The table below lists the elastic constant C33, Young's modulus, density and elastic constant C11 of 10 crystals of four elements, all calculated with r2SCAN in the unnamed code.

```json
[
  {"crystal": "Ca2AlAgTe4", "structure": "I-42m", "C33 (GPa)": 48.1, "Young's modulus (GPa)": 11.79, "density (g/cm³)": 4.04, "C11 (GPa)": 36.4},
  {"crystal": "RbSn2AsBr2", "structure": "P-6m2", "C33 (GPa)": 60.3, "Young's modulus (GPa)": 32.04, "density (g/cm³)": 4.77, "C11 (GPa)": 39.2},
  {"crystal": "K2ZnCdSb2", "structure": "P-6m2", "C33 (GPa)": 25.7, "Young's modulus (GPa)": 43.57, "density (g/cm³)": 4.17, "C11 (GPa)": 82.2},
  {"crystal": "Zn5CdTe5S", "structure": "P3m1", "C33 (GPa)": 102.7, "Young's modulus (GPa)": 57.08, "density (g/cm³)": 5.47, "C11 (GPa)": 78.2},
  {"crystal": "Ga2InAs2P", "structure": "P3m1", "C33 (GPa)": 148.6, "Young's modulus (GPa)": 102.72, "density (g/cm³)": 5.07, "C11 (GPa)": 128.2},
  {"crystal": "ScZn4InO7", "structure": "P6_3/mmc", "C33 (GPa)": 241.7, "Young's modulus (GPa)": 138.12, "density (g/cm³)": 5.53, "C11 (GPa)": 237.7},
  {"crystal": "LuGaIn2O6", "structure": "P-6m2", "C33 (GPa)": 256.3, "Young's modulus (GPa)": 160.41, "density (g/cm³)": 7.42, "C11 (GPa)": 256.8},
  {"crystal": "Sr3Ti2RuO9", "structure": "P-3m1", "C33 (GPa)": 327.6, "Young's modulus (GPa)": 272.77, "density (g/cm³)": 5.58, "C11 (GPa)": 332.1},
  {"crystal": "HfVMoC2", "structure": "R3m", "C33 (GPa)": 461.6, "Young's modulus (GPa)": 357.08, "density (g/cm³)": 9.64, "C11 (GPa)": 444.3},
  {"crystal": "Zr2HfTaN4", "structure": "P-6m2", "C33 (GPa)": 563.2, "Young's modulus (GPa)": 422.39, "density (g/cm³)": 10.77, "C11 (GPa)": 548.0}
]
```

There is a general tendency for the elastic constant C33 to be higher where the density is higher. A counterexample is provided by K2ZnCdSb2 and Ca2AlAgTe4. With a density of 4.17 g/cm³, K2ZnCdSb2 lies above Ca2AlAgTe4 at 4.04 g/cm³, but its elastic constant C33, at 25.7 GPa, is lower than the 48.1 GPa found for Ca2AlAgTe4.